Calculated densities for crystals of two elements

Listed below are 6 crystals of two elements. Their densities were calculated in VASP with PBE. Mean atomic mass: from the formula, not from the calculations.

```json
[
  {"crystal": "Al2Tl (Pmmm)", "density (g/cm³)": 3.84, "mean atomic mass (u)": 86.1},
  {"crystal": "LiAs5 (P6_3/mcm)", "density (g/cm³)": 5.34, "mean atomic mass (u)": 63.6},
  {"crystal": "Y2Te (antifluorite)", "density (g/cm³)": 5.49, "mean atomic mass (u)": 101.8},
  {"crystal": "Zr7B (R-3)", "density (g/cm³)": 6.21, "mean atomic mass (u)": 81.2},
  {"crystal": "TiCo (P4/mmm)", "density (g/cm³)": 6.78, "mean atomic mass (u)": 53.4},
  {"crystal": "HfTe4 (Im-3m)", "density (g/cm³)": 7.08, "mean atomic mass (u)": 137.8}
]
```

Density is highest for HfTe4 (7.08 g/cm³) and lowest for Al2Tl (3.84 g/cm³). Here, knowing density says little about mean atomic mass.